**Crystals of space group P-6m2, calculated densities**

For 9 crystals of space group P-6m2, VASP 6.6.1 calculations at the PBE level give the densities shown below. The column of mean atomic mass follows directly from each formula.

| crystal | mean atomic mass (u) | density (g/cm³) |
|---|---|---|
| Li4SiN | 11.6 | 1.38 |
| Al3C2 | 21.0 | 1.88 |
| Sc2BP3 | 32.3 | 2.30 |
| LaAl3N2 | 41.3 | 2.48 |
| SbP3 | 53.7 | 3.25 |
| ZnSi3N | 32.7 | 3.65 |
| Ti2GaS3 | 43.6 | 4.14 |
| Nd2Y2Cl | 100.3 | 4.43 |
| HfWS4 | 81.8 | 7.26 |

A higher density tends to go with a higher mean atomic mass. Compare ZnSi3N with LaAl3N2. With 3.65 g/cm³, ZnSi3N has the higher density (against 2.48 g/cm³), yet its mean atomic mass of 32.7 u is lower than the 41.3 u of LaAl3N2.

Although its atoms are heavier, LaAl3N2 is less dense than ZnSi3N. They take up more room, 27.60 Å³ per atom compared with 14.87 Å³, and since density is mean atomic mass over volume per atom, this decides it. The highest density belongs to HfWS4 (7.26 g/cm³), the lowest to Li4SiN (1.38 g/cm³).